### Computed band gaps for a set of crystals that contain silver

Calculations with evGW0@r2SCAN in VASP supply the band gaps of the 8 crystals that contain silver gathered in the following table. The structures used here had been relaxed beforehand with r2SCAN. The mean atomic mass is given by the chemical formula alone and was not calculated.

```
crystal,structure,band gap (eV),mean atomic mass (u)
AlGaAg2S4,I-42m,2.488,55
Mg2AlAgS4,I-42m,4.067,39
Ca2AlAgS4,I-42m,3.628,43
CuAgBi2O4,P-6m2,1.117,82
MgAg2SnS4,Ama2,1.437,61
Ga2CuAgO4,P-6m2,1.583,47
GaInAg2S4,I-42m,1.566,66
ZnAg2SnS4,Ama2,0.986,66
```

Across the table, the band gap is largest for Mg2AlAgS4 (4.067 eV) and smallest for ZnAg2SnS4 (0.986 eV). Broadly, the band gap and the mean atomic mass move in opposite directions, with some exceptions. For AlGaAg2S4, the band gap of 2.488 eV exceeds the 1.583 eV of Ga2CuAgO4, yet its mean atomic mass is higher, 55 u against 47 u, contrary to the trend. Ga2CuAgO4 and GaInAg2S4 have nearly the same band gap (1.583 eV and 1.566 eV) but clearly different mean atomic masses (47 u and 66 u).

It should be kept in mind that calculations like these say nothing about whether each crystal can be made, and some are known only on paper.